## The lattice parameter c and volume per atom of selected crystals of space group I-42m that contain antimony, as calculated

The table below collects the lattice parameter c and volume per atom for 10 crystals of space group I-42m that contain antimony. Every value comes from an LDA calculation carried out in CP2K 2026.2.

```
crystal      c (Å)  volume per atom (Å³)
CsAg2SbTe4   9.971                 35.21
Cu3SbS4     10.565                 18.61
Al4GeSb2Te  12.017                 27.13
AlGaBi2Sb4  13.943                 34.34
RbAg2SbTe4   9.601                 33.84
AlGaIn2Sb4  12.575                 30.80
Al3GaSb4    12.181                 28.24
Ga4GeSb2Te  11.959                 26.69
NaAg2SbTe4  11.837                 33.62
KAg2SbTe4   10.587                 34.60
```

Among the crystals listed, the largest lattice parameter c belongs to AlGaBi2Sb4 (13.943 Å) and the smallest lattice parameter c to RbAg2SbTe4 (9.601 Å). No clear trend connects the lattice parameter c with the volume per atom here. In the series NaAg2SbTe4 11.837 Å, KAg2SbTe4 10.587 Å, RbAg2SbTe4 9.601 Å, CsAg2SbTe4 9.971 Å, where only one element changes as it moves down its group, the lattice parameter c does not change in one direction throughout. Not every crystal here is known to be makeable, since calculations of this kind do not settle that question, and some exist only on paper.